Point defects in crystals that contain tantalum: outward shift of the neighbours and maximum shift of a host atom

Below are the outward shift of the neighbours and maximum shift of a host atom of 7 point defects in crystals that contain tantalum. All values come from calculations with PBEsol in the unnamed plane-wave code.

```
crystal    crystal structure                                               defect  mean outward shift of neighbours (Å)  max. shift of a host atom (Å)
HfTaNb4N6               Amm2    Ta-on-Nb antisite (site 1 of 4), cell of 24 atoms                                -0.013                           0.01
TaWMo                   I4mm                         Ta vacancy, cell of 26 atoms                                -0.012                           0.03
TaWMoP3                 P3m1  P vacancy (next to 3 Mo and 3 Ta), cell of 23 atoms                                -0.001                           0.09
TaNb4Mo5              P4/mmm    Ta-on-Mo antisite (site 3 of 3), cell of 40 atoms                                 0.026                           0.03
Zr2Ta5C7                C2/m            C vacancy (site 3 of 4), cell of 27 atoms                                 0.076                           0.12
HfTaC2                  R-3m                         Ta vacancy, cell of 27 atoms                                 0.093                           0.10
TaVAl2O8                  Cm            O vacancy (site 7 of 8), cell of 35 atoms                                 0.306                           0.31
```

Crystals with a larger outward shift of the neighbours mostly have a larger maximum shift of a host atom as well. The tendency does not hold for the Ta-on-Mo antisite in TaNb4Mo5 and the P vacancy in TaWMoP3. Of the two, the Ta-on-Mo antisite in TaNb4Mo5 has the larger outward shift of the neighbours (0.026 Å against -0.001 Å), while its maximum shift of a host atom is smaller: 0.03 Å against 0.09 Å. The outward shift of the neighbours ranges from -0.013 Å for the Ta-on-Nb antisite in HfTaNb4N6 to 0.306 Å for the O vacancy in TaVAl2O8. Of the entries, 3 contain molybdenum, and their mean outward shift of the neighbours is 0.004 Å, compared with 0.115 Å for the remaining crystals.